## Calculated ionisation energy and band gap of films that contain nitrogen

Below are the ionisation energy and band gap of 15 films that contain nitrogen. All values come from vdW-DF-cx calculations run in SIESTA. These results rest on structures relaxed earlier with PBEsol.

| crystal | crystal structure | film | ionisation energy (eV) | band gap (eV) |
|---|---|---|---|---|
| InN(11-20) | wurtzite | 3.5 Å | 5.4 | 1.3 |
| Si3N4(0001) | P6_3/m | 4.4 Å | 5.8 | 1.2 |
| B2PN(11-20) | R3m | 5.8 Å | 5.4 | 1.1 |
| Sc2AlN3(010) | C2/c | 13.9 Å | 3.8 | 0.4 |
| Ga2PN(11-20) | R3m | 3.5 Å | 5.6 | 2.5 |
| Mg2Be4P3N(010) | Cm | 5.3 Å | 4.8 | 0.7 |
| Ge2N2O(110) | Cmc2_1 | 14.8 Å | 6.6 | 2.0 |
| NbNO(010) | P2_1/c | 7.5 Å | 3.1 | 1.0 |
| ZnGeN2(010) | Pna2_1 | 9.6 Å | 5.9 | 1.7 |
| ScInN2(010) | C2/m | 6.5 Å | 4.2 | 0.3 |
| GaN(10-10) | wurtzite | 5.5 Å | 5.7 | 2.0 |
| Y2Sc3N5(110) | I4/mmm | 4.7 Å | 2.8 | 0.4 |
| La2Si3N4O3(100) | P-42_1m | 11.7 Å | 4.0 | 1.9 |
| Ga3AsPN(010) | Cm | 3.7 Å | 5.5 | 2.1 |
| GaBSbN(11-20) | P3m1 | 3.4 Å | 4.7 | 1.5 |

In general, the band gap is larger where the ionisation energy is higher, with some exceptions. Against this trend, B2PN(11-20) has a higher ionisation energy than La2Si3N4O3(100) (5.4 eV and 4.0 eV), but its band gap of 1.1 eV is smaller than the 1.9 eV of La2Si3N4O3(100). Similar ionisation energies do not mean similar band gaps, as B2PN(11-20) and Ga3AsPN(010) show with 5.4 eV and 5.5 eV against 1.1 eV and 2.1 eV. For the rest of the table the mean band gap is 1.6 eV, whereas the 3 crystals that contain scandium average 0.4 eV.